For 14 films that contain indium, we calculated the surface energy and mean nearest-neighbour distance with SevenNet-0, using SevenNet. The results are collected in the table below.

| crystal | crystal structure | film | surface energy (J/m²) | mean nearest-neighbour distance (Å) |
|---|---|---|---|---|
| InN(10-10) | wurtzite | 6.1 Å | 1.059 | 2.0920 |
| Ti2InN3(10-10) | P-3m1 | 10.6 Å | 1.031 | 2.0006 |
| In2O3(0001) | R-3c | 4.9 Å | 1.015 | 2.0457 |
| YSc2In2N5(010) | Immm | 7.0 Å | 0.895 | 2.2797 |
| GaInCu2O4(11-20) | P-3m1 | 4.8 Å | 0.696 | 1.8790 |
| AlInCu2O4(11-20) | R-3m | 6.1 Å | 0.604 | 1.8742 |
| ZnInNiSb(11-20) | P3m1 | 8.5 Å | 0.541 | 2.5188 |
| AlIn4Sb2P3(010) | R3m | 8.6 Å | 0.400 | 2.5602 |
| In4NiAg(100) | I422 | 6.8 Å | 0.380 | 2.6380 |
| In3Sb2As(11-20) | P3m1 | 9.0 Å | 0.319 | 2.7547 |
| GaInTeS2(010) | Imm2 | 7.5 Å | 0.276 | 2.4392 |
| InBi(110) | zinc blende | 7.3 Å | 0.274 | 2.9007 |
| GaInSbP(11-20) | P3m1 | 6.4 Å | 0.274 | 2.5219 |
| In3SbAsN(11-20) | P3m1 | 8.3 Å | 0.112 | 2.4455 |

At the top of the range in mean nearest-neighbour distance sits InBi(110) with 2.9007 Å, and at the bottom AlInCu2O4(11-20) with 1.8742 Å. As a rule, the surface energy tends to be lower where the mean nearest-neighbour distance is larger. Compare InN(10-10) and AlInCu2O4(11-20): InN(10-10) has a larger mean nearest-neighbour distance, 2.0920 Å against 1.8742 Å, and still its surface energy of 1.059 J/m² is higher than the 0.604 J/m² of AlInCu2O4(11-20).